For 9 crystals that contain nitrogen, the minimum optical phonon frequency, longitudinal speed of sound and maximum zone-centre phonon frequency without LO shift were calculated with PBE using the unnamed plane-wave code. The results are given below.

| crystal | min. optical phonon at Γ (cm⁻¹) | longitudinal speed of sound (km/s) | max. phonon at Γ, no LO shift (cm⁻¹) |
|---|---|---|---|
| NbVN2 (Pmm2) | 255 | 9.2 | 612 |
| TiMoN2 (P6_3/mmc) | 126 | 9.0 | 596 |
| NbN (NiAs type) | 169 | 8.3 | 639 |
| TaVN2 (Imm2) | 166 | 7.6 | 700 |
| ScAlGa4N6 (Cm) | 146 | 7.5 | 659 |
| HfTiN2 (P4/nmm) | 113 | 6.9 | 609 |
| Ga5In3N8 (P3m1) | 44 | 6.3 | 681 |
| ZrHf5N6 (P-62m) | 135 | 6.1 | 631 |
| HfGeN2 (R-3m) | −160 | 5.7 | 551 |

The longitudinal speed of sound is mostly higher where the minimum optical phonon frequency is higher, though not in every case. The tendency does not hold for TaVN2 and TiMoN2. The minimum optical phonon frequency of TaVN2 is higher, 166 cm⁻¹ against 126 cm⁻¹, but its longitudinal speed of sound, 7.6 km/s, is lower than that of TiMoN2, 9.0 km/s.

Crystals that contain hafnium, 3 in number, average a longitudinal speed of sound of 6.2 km/s. The rest average 8.0 km/s. NbVN2 shows the highest longitudinal speed of sound, 9.2 km/s, while HfGeN2 shows the lowest longitudinal speed of sound, 5.7 km/s. The phonon frequencies are tabulated with imaginary values given as negative numbers. Any negative entry therefore marks the structure as not stable in this form.